**Worked example with crystals that contain lead and their net spin moment per atom and formation energy**

Each row of the table below is one of 15 crystals that contain lead. The columns give the net spin moment per atom and formation energy, which we calculated with PBE in VASP.

| crystal | structure | net moment per atom (μB) | formation energy (eV/atom) |
|---|---|---|---|
| SrDyPbSbO6 | F-43m | 0.500 | -2.19 |
| ZrRuPb2O6 | Pmm2 | 0.195 | -1.70 |
| NbRuPb2O6 | I4/m | 0.100 | -1.60 |
| Ru2SnPbO6 | P4/mmm | 0.300 | -0.89 |
| La12Co6Pb | Im-3 | 0.000 | -0.19 |
| Y4FePb12 | Im-3m | 0.150 | -0.14 |
| Zr3V2HgPb3 | P6_3/mcm | 0.000 | 0.07 |
| Ni8Pb2Sb | P4/mmm | 0.000 | 0.10 |
| CsFe2Pb9 | P6/mmm | 0.000 | 0.12 |
| SrMn3Pb6 | Cmcm | 0.962 | 0.12 |
| Co2Rh2Pb5 | Fmmm | 0.000 | 0.13 |
| Mn9Pd2Pb | Imm2 | 0.000 | 0.16 |
| MnMoSn2Pb2 | C222 | 0.170 | 0.18 |
| FeCoNiPb | F-43m | 1.093 | 0.33 |
| Cr4CoRu3Pb4 | Imm2 | 0.239 | 0.50 |

We looked for a trend between the formation energy and the net spin moment per atom and did not find one in this table.